## Films with (001) faces that contain silver: calculated mean nearest-neighbour distance and density of states near the Fermi level

For each of the 15 films with (001) faces that contain silver below, the mean nearest-neighbour distance and density of states near the Fermi level were calculated with PBE, using Quantum ESPRESSO 7.5.

| crystal | crystal structure | film | mean nearest-neighbour distance (Å) | DOS within 0.2 eV of the Fermi level (states/eV per atom) |
|---|---|---|---|---|
| AgAu4(001) | Immm | 22.1 Å | 2.8861 | 0.273 |
| Al2NiCuAg(001) | – | 9 Å, Ni at the surface | 2.4221 | 0.359 |
| Fe2Ag3(001) | – | 10 Å, Fe at the surface | 2.7805 | 1.175 |
| Ag(001) | fcc | 8.3 Å | 2.9041 | 0.281 |
| Zr2Ag(001) | I4/mmm | 12.1 Å | 3.0101 | 1.426 |
| Ni2Ag3(001) | – | 10 Å, Ni at the surface | 2.7029 | 1.670 |
| Al2CuAgAu(001) | – | 9 Å, Au at the surface | 2.5611 | 0.311 |
| Cu2Ag3(001) | – | 10 Å, Cu at the surface | 2.7231 | 0.285 |
| Ti2Ag(001) | I4/mmm | 12.1 Å | 2.8584 | 1.697 |
| CdAg2(001) | Immm | 13.5 Å | 2.9121 | 0.307 |
| Ca2Ag7(001) | Cmcm | 21.4 Å | 2.9087 | 0.416 |
| CuAgSn(001) | I4/mmm | 19.2 Å | 2.7492 | 0.328 |
| Al2CuAgPt(001) | – | 9 Å, Pt at the surface | 2.5071 | 0.412 |
| Al2CuAg2(001) | – | 9 Å, Ag at the surface | 2.6505 | 0.312 |
| Ag3Au2(001) | – | 10 Å, Au at the surface | 2.9156 | 0.278 |

Ti2Ag(001) has the highest density of states near the Fermi level in the table, at 1.697 states/eV per atom, while AgAu4(001) has the lowest, at 0.273 states/eV per atom. Knowing the density of states near the Fermi level of a crystal in this set gives little indication of its mean nearest-neighbour distance.